Calculated values of elastic constant C12, elastic constant C33 and lattice parameter a for 8 crystals of space group I4/m that contain oxygen are collected in the table. The calculations used SevenNet-l3i5 in SevenNet. Caution: some of these crystals exist only on paper, and calculations like these cannot tell whether all of them can be made.

| crystal | C12 (GPa) | C33 (GPa) | a (Å) |
|---|---|---|---|
| Ba4CaO5 | 45.8 | 118 | 8.64 |
| Sr4CaO5 | 47.4 | 166 | 8.12 |
| Ba2SnPbO6 | 75.6 | 218 | 6.02 |
| Ba2HfPbO6 | 78.0 | 231 | 6.03 |
| Mg4VO5 | 80.9 | 245 | 6.79 |
| Mg4ZnO5 | 90.8 | 248 | 6.76 |
| HfNbPb2O6 | 122.8 | 299 | 5.81 |
| Zr4HfO10 | 158.3 | 473 | 8.12 |

Every crystal keeps its place whether the table is sorted by elastic constant C12 or by elastic constant C33. A mean elastic constant C33 of 334 GPa belongs to the 3 crystals that contain hafnium. For the remaining crystals it is 199 GPa. Zr4HfO10 shows the highest elastic constant C33 here (473 GPa), Ba4CaO5 the lowest (118 GPa).